Table of volume per atom and density, crystals that contain potassium

The table holds calculated volume per atom and density of 13 crystals that contain potassium. Method: PBE. Program: the unnamed code. No calculation is needed for the mean atomic mass. The formula gives it.

```
crystal	structure	volume per atom (Å³)	density (g/cm³)	mean atomic mass (u)
K2MgGaC6N6	Fm-3m	20.4	1.67	20.5
KC	P6_3/mmc	33.3	1.27	25.6
K3Be	P-6m2	55.4	0.95	31.6
KZn2	R-3m	32.4	2.90	56.6
KScSe2	Pmmn	26.8	3.75	60.5
K2Cd	Pnnm	54.9	1.92	63.5
KHgF2	P4/mmm	19.8	5.81	69.4
KAg	CsCl type	35.2	3.47	73.5
KNbMo3	P4mm	22.6	6.18	84.0
KTe4	R-3m	32.0	5.70	109.9
KOs	WC type	19.4	9.83	114.7
KRe3	P4/mmm	21.1	11.78	149.4
KIr3	Im-3m	19.4	13.16	153.9
```

- A higher density mostly goes with a smaller volume per atom.
- Compare KTe4 and K2MgGaC6N6. For KTe4, the density is 5.70 g/cm³, for K2MgGaC6N6 it is 1.67 g/cm³. So the density of KTe4 is higher. But the volume per atom of KTe4, 32.0 Å³, is larger than that of K2MgGaC6N6, 20.4 Å³.
- KTe4 is denser than K2MgGaC6N6 although its volume per atom is larger. Its atoms are heavier on average (109.9 u against 20.5 u). That is the whole reason, since density is mean atomic mass over volume per atom.